Each row is one of 10 crystals that contain germanium, with its calculated volume per atom, band gap and formation energy. The method was PBE+D3, and the program was SIESTA. Calculated with PBE+D3, band gaps tend to come out smaller than in measurements. Some of these crystals exist only on paper. Calculations of this kind do not show which ones can be made.

```
crystal	structure	volume per atom (Å³)	band gap (eV)	formation energy (eV/atom)
BeGeAsP	I2_12_12_1	18.8	0.754	-0.21
SiGe3As4O2	P1	21.2	0.451	-0.44
SiGeAs2O	P2_1	20.8	0.596	-0.52
CaMgGe	half-Heusler	25.5	0.881	-0.55
Zn2SiGeN4	Pc	11.1	2.555	-0.67
Li2CdGeO4	C222_1	12.8	2.398	-1.79
SiGe2SnO8	P2	9.8	1.571	-1.82
MgZnGe2O6	R3	10.2	2.594	-1.99
SiGeO4	Cmmm	8.9	2.341	-2.08
Na4SiGeO6	Cm	13.5	3.275	-2.17
```

Formation energy and volume per atom go together, as a rule. A higher formation energy mostly comes with a larger volume per atom. Compare BeGeAsP with CaMgGe. The formation energy is -0.21 eV/atom for BeGeAsP and -0.55 eV/atom for CaMgGe. The volume per atom is 18.8 Å³ and 25.5 Å³. So BeGeAsP has the higher formation energy and yet the smaller volume per atom. At the top for volume per atom stands CaMgGe, with 25.5 Å³. At the bottom stands SiGeO4, with 8.9 Å³. The crystals that contain arsenic, 3 of them, have a mean volume per atom of 20.3 Å³. For those that do not, it is 13.1 Å³.